# Computed values of energy above the bulk and mean nearest-neighbour distance for sheets that contain sulfur

For 17 sheets that contain sulfur, the energy above the bulk and mean nearest-neighbour distance were calculated with MACE-MPA-0+D3(BJ), using MACE 0.3.16. The results are given in the table below.

| crystal | form | energy above the bulk (J/m²) | mean nearest-neighbour distance (Å) |
|---|---|---|---|
| ZrHf2Se4S2 | 2 layers | 0.4 | 2.60 |
| Sn4Se3S5 | single layer | 0.4 | 2.62 |
| Hf2Sn2Se3S5 | single layer | 0.4 | 2.59 |
| In4Te2SeS | 2 layers | 0.3 | 2.67 |
| Bi2Se2S | single layer | 0.4 | 2.88 |
| ZrPbS2F2 | 2 layers | 1.1 | 2.50 |
| Bi2Te2S | 2 layers | 0.4 | 3.01 |
| Sn3Se2S4 | 2 layers | 0.4 | 2.60 |
| Hf3SnSe2S6 | single layer | 0.4 | 2.57 |
| W2MoSe3S3 | single layer | 0.5 | 2.45 |
| GaInS3 | single layer | 0.3 | 2.34 |
| Sb2Te2S | single layer | 0.5 | 2.90 |
| Sn4Se5S3 | 2 layers | 0.4 | 2.64 |
| SiSeS | single layer | 0.4 | 2.35 |
| VReTeS3 | 2 layers | 0.6 | 2.41 |
| Hf3Se5S | single layer | 0.4 | 2.61 |
| In6Se5S | single layer | 0.3 | 2.64 |

The mean nearest-neighbour distance is largest for Bi2Te2S, at 3.01 Å, and smallest for GaInS3, at 2.34 Å. Within this table, the mean nearest-neighbour distance and the energy above the bulk appear to be unrelated.